Calculated density of states near the Fermi level, distance to the site's neighbours and change in volume per atom for point defects in crystals that contain indium

Below are density of states near the Fermi level, distance to the site's neighbours and change in volume per atom of 6 point defects in crystals that contain indium. All values were calculated in VASP with PBEsol.

| crystal | crystal structure | defect | DOS within 0.4 eV of the Fermi level (states/eV per atom) | mean distance to neighbours (Å) | change in volume (%) |
|---|---|---|---|---|---|
| InFe3C | Pm-3m | 12.5% Al | 1.0 | 2.6291 | -1.00 |
| InNi | CsCl type | Zn-doped, cell of 32 atoms | 0.5 | 2.6101 | -1.36 |
| InN | rock salt | 12.5% V | 0.2 | 2.2225 | -3.05 |
| GaIn3Sb4 | P3m1 | 25% Te | 0.2 | 2.7772 | 2.54 |
| InBi | zinc blende | Sn-doped, cell of 32 atoms | 0.2 | 2.9462 | 0.69 |
| In2SbAs | R3m | Se-doped, cell of 28 atoms | 0.1 | 2.7532 | -0.32 |

The largest change in volume per atom belongs to GaIn3Sb4 with 25% Te, at 2.54 %. The smallest change in volume per atom belongs to InN with 12.5% V, at -3.05 %. In most cases a crystal with a larger change in volume per atom also has a larger distance to the site's neighbours. GaIn3Sb4 with 25% Te is an exception: its change in volume per atom is larger than that of Sn-doped InBi (2.54 % against 0.69 %), yet its distance to the site's neighbours is smaller (2.7772 Å against 2.9462 Å).